Here we compare 9 point defects in crystals that contain oxygen. For each one the table gives the maximum atomic spin moment and maximum gap near the Fermi level. The values come from LDA calculations in SIESTA. The crystal structures come from an earlier relaxation with r2SCAN.

\begin{tabular}{lrrrr}
\hline
crystal & crystal structure & defect & max. spin moment of an atom (μB) & max. gap near the Fermi level (eV) \\
\hline
SiO2 & P4\_2/mnm & N-doped, cell of 24 atoms & 0.73 & 4.50 \\
YPO4 & I4\_1/amd & N-doped, cell of 36 atoms & 0.65 & 4.44 \\
ZrHf3O8 & P-4m2 & 8.33\% Ta & 0.63 & 3.91 \\
Ba3SiO5 & I4/mcm & B-doped, cell of 72 atoms & 0.09 & 3.56 \\
ZnWO4 & P2/c & Cl-doped, cell of 24 atoms & 0.59 & 2.66 \\
LiNbO3 & R3c & As-doped, cell of 40 atoms & 0.01 & 2.18 \\
Ba3MgNb2O9 & P-3m1 & O vacancy (next to 2 Nb), cell of 29 atoms & 0.02 & 2.00 \\
CaSeO4 & I4\_1/a & Se vacancy, cell of 23 atoms & 0.54 & 1.45 \\
MgZn2CdO4 & Amm2 & Ag-doped, cell of 32 atoms & 0.30 & 0.48 \\
\hline
\end{tabular}

The table shows a trend. The maximum atomic spin moment is usually larger in crystals whose maximum gap near the Fermi level is larger. An exception is As-doped LiNbO3 against Ag-doped MgZn2CdO4. Its maximum gap near the Fermi level is larger (2.18 eV against 0.48 eV), yet its maximum atomic spin moment is smaller (0.01 μB against 0.30 μB). The maximum gap near the Fermi level ranges from 0.48 eV for Ag-doped MgZn2CdO4 to 4.50 eV for N-doped SiO2.